# Calculated volume per atom, Young's modulus, bulk modulus and Debye temperature of crystals that contain cadmium

Here we report calculated volume per atom, Young's modulus, bulk modulus and Debye temperature for 13 crystals that contain cadmium. All values come from PET-OMAD-S calculations run in UPET.

| crystal | structure | volume per atom (Å³) | Young's modulus (GPa) | bulk modulus (GPa) | elastic Debye temperature (K) |
|---|---|---|---|---|---|
| ZnCdHgTe3 | Imm2 | 32.188 | 41.64 | 43.0 | 162.0 |
| Tl2CdTe4 | I-4 | 35.013 | 34.59 | 24.8 | 141.4 |
| Cd2SeS | Pmn2_1 | 26.381 | 41.78 | 55.0 | 191.3 |
| Cd6Se5S | P31m | 27.557 | 39.90 | 52.6 | 180.2 |
| CdSe | NiAs type | 22.655 | 34.81 | 69.0 | 158.0 |
| CdPbS2 | R-3m | 22.541 | 68.60 | 67.9 | 225.7 |
| MgCd3Te4 | P-4m2 | 34.024 | 33.31 | 38.8 | 157.1 |
| Cd2SnPb2Se5 | R3m | 25.441 | 58.82 | 54.6 | 195.1 |
| CdSe | zinc blende | 28.148 | 39.85 | 51.1 | 177.7 |
| AlGaCdTe4 | I-4 | 31.543 | 42.44 | 28.7 | 185.1 |
| MgZnCdTe3 | P3m1 | 31.818 | 39.15 | 39.9 | 178.9 |
| CdPbAs2 | Aem2 | 29.529 | 44.58 | 45.0 | 171.9 |
| MgCd4Te3Se2 | Imm2 | 31.511 | 36.83 | 42.9 | 169.0 |

The Debye temperature and the Young's modulus largely go together in this set: a higher Debye temperature usually comes with a higher Young's modulus. Compare Cd6Se5S and CdPbAs2. Cd6Se5S has the higher Debye temperature, 180.2 K against 171.9 K, yet the Young's modulus of Cd6Se5S, at 39.90 GPa, is lower than the 44.58 GPa of CdPbAs2. The tendency also fails for MgZnCdTe3 compared with ZnCdHgTe3. The Debye temperature of MgZnCdTe3 is higher (178.9 K against 162.0 K), and yet its Young's modulus is lower than that of ZnCdHgTe3 (39.15 GPa against 41.64 GPa). The Debye temperature is highest for CdPbS2 (225.7 K) and lowest for Tl2CdTe4 (141.4 K).